Calculated band gaps of crystals that contain oxygen

The following table gives 8 crystals that contain oxygen together with their band gaps, as obtained from HSE06+D3(BJ) calculations run in the unnamed plane-wave code. Before these calculations, the structures had been relaxed with another method, PBE. The mean atomic mass in the table is not a calculated result. It follows directly from the chemical formula.

| crystal | structure | band gap (eV) | mean atomic mass (u) |
|---|---|---|---|
| ZrSO | P4/nmm | 1.627 | 46.43 |
| Li2TaVO6 | R3 | 3.858 | 34.18 |
| HfZn2SnO6 | R3 | 4.255 | 52.40 |
| Li2PdO2 | C2 | 1.204 | 30.46 |
| LuTaO4 | C2/c | 5.697 | 69.99 |
| BaCaZr2O6 | P4/mmm | 4.738 | 45.59 |
| Zr3HfO8 | Pmm2 | 5.785 | 48.35 |
| LaTaO4 | C2/c | 5.689 | 63.98 |

Of all the crystals in the table, Zr3HfO8 has the largest band gap, at 5.785 eV, and Li2PdO2 the smallest band gap, at 1.204 eV. The mean atomic mass follows the band gap fairly well here. In most pairs of crystals, the one with the larger band gap also has the higher mean atomic mass. Look at Zr3HfO8 and LaTaO4 to see that the rule is not strict: Zr3HfO8 has a larger band gap (5.785 eV against 5.689 eV), but a lower mean atomic mass (48.35 u against 63.98 u).

These results do not show that every crystal listed can be made. Some of them have so far existed only on paper.